Substitution energy and gap between filled and empty levels of cobalt-doped crystals

Calculated values of substitution energy and gap between filled and empty levels for 8 cobalt-doped crystals follow. Method: r2SCAN. Program: VASP.

```
crystal     crystal structure                      defect  substitution energy (eV)  gap between filled and empty levels (eV)
Zr2InPd2Sb              I-42d  Co-doped, cell of 24 atoms                      1.17                                      0.00
CrFeO3                    R-3  Co-doped, cell of 40 atoms                      1.32                                      0.00
InN                  wurtzite  Co-doped, cell of 36 atoms                      1.86                                      0.00
Si                       Cmcm  Co-doped, cell of 60 atoms                      2.12                                      0.31
LiIO3                    P6_3  Co-doped, cell of 30 atoms                      3.73                                      0.39
GeO2                     Pbcn  Co-doped, cell of 24 atoms                      3.40                                      0.40
SnO2                 P4_2/mnm  Co-doped, cell of 24 atoms                      3.60                                      0.73
Mg2Al3GaO8               R-3m  Co-doped, cell of 28 atoms                      5.05                                      2.39
```

The substitution energy is highest for Co-doped Mg2Al3GaO8 and lowest for Co-doped Zr2InPd2Sb, at 5.05 eV and 1.17 eV. A higher substitution energy tends to go with a larger gap between filled and empty levels. Against this, Co-doped LiIO3 has a higher substitution energy than Co-doped GeO2 (3.73 eV against 3.40 eV) but a smaller gap between filled and empty levels (0.39 eV against 0.40 eV). Of the crystals, 5 contain oxygen. Their mean substitution energy is 3.42 eV, against 1.72 eV for the rest. Only neutral defects are considered, and atoms are exchanged with the pure elements in computing their energies.